Worked example: minimum optical phonon frequency, maximum zone-centre phonon frequency without LO shift and shear modulus of crystals that contain tellurium

Here we look at 15 crystals that contain tellurium. For each one, the minimum optical phonon frequency, maximum zone-centre phonon frequency without LO shift and shear modulus were calculated with PET-OMat-S+D3(BJ), using UPET 0.3.1.

| crystal | min. optical phonon at Γ (cm⁻¹) | max. phonon at Γ, no LO shift (cm⁻¹) | shear modulus (GPa) |
|---|---|---|---|
| LiIn5Te8 (C2) | 20.09 | 358.4 | 13 |
| MgMnTe2 (P3m1) | 30.45 | 253.3 | 10 |
| Sb4Te5Se (C2/m) | 44.87 | 173.4 | 16 |
| W2TeS3 (Pmc2_1) | 23.17 | 414.6 | 39 |
| Ga2TeSe (P-6m2) | 18.75 | 286.8 | 17 |
| Mo2TeSe2S (Pm) | 26.94 | 429.1 | 35 |
| Zn2HgTe3 (P3m1) | 22.21 | 186.4 | 17 |
| BiSb3Te4S2 (R3m) | 14.43 | 215.7 | 15 |
| Mo4Te3Se5 (P3m1) | 17.99 | 338.9 | 35 |
| HgCdTe2 (P3m1) | 21.32 | 144.1 | 13 |
| W2TeSe3 (Imm2) | 20.18 | 299.2 | 34 |
| WMoTeSe3 (Pmn2_1) | 23.61 | 322.0 | 35 |
| As2Te2Se (R3m) | 33.69 | 226.2 | 17 |
| CsPt2Te3 (R-3m) | 36.78 | 186.4 | 13 |
| In8Te4Se3S (P3m1) | 11.44 | 230.6 | 13 |

The minimum optical phonon frequency ranges from 11.44 cm⁻¹ for In8Te4Se3S up to 44.87 cm⁻¹ for Sb4Te5Se. There is no clear link between the maximum zone-centre phonon frequency without LO shift and the minimum optical phonon frequency among these crystals. Two crystals can share nearly the same maximum zone-centre phonon frequency without LO shift and still differ in minimum optical phonon frequency: As2Te2Se has 226.2 cm⁻¹ and 33.69 cm⁻¹, while In8Te4Se3S has 230.6 cm⁻¹ and 11.44 cm⁻¹.